Calculations with PBE in FLEUR yield the minimum direct gaps of 7 crystals of space group R-3c, which the table collects. All structures used here had first been relaxed with LDA. The column of mean atomic mass follows from the chemical formula and was not calculated.

| crystal | minimum direct gap (eV) | mean atomic mass (u) |
|---|---|---|
| In2O3 | 1.442 | 56 |
| LaGaO3 | 4.214 | 51 |
| LaScO3 | 4.116 | 46 |
| Sc2O3 | 4.429 | 28 |
| Y2O3 | 4.781 | 45 |
| Al2O3 | 6.497 | 20 |
| Ga2O3 | 3.386 | 37 |

In most cases, where the mean atomic mass is higher, the minimum direct gap is smaller. LaGaO3 and Ga2O3 depart from this pattern. The mean atomic mass is higher for LaGaO3 (51 u) than for Ga2O3 (37 u), yet the minimum direct gap of LaGaO3, at 4.214 eV, is larger than the 3.386 eV found for Ga2O3. The largest minimum direct gap in the table belongs to Al2O3, the smallest minimum direct gap to In2O3. Along Al2O3 6.497 eV, Ga2O3 3.386 eV, In2O3 1.442 eV, where a single element moves down its group, the minimum direct gap drops at every step.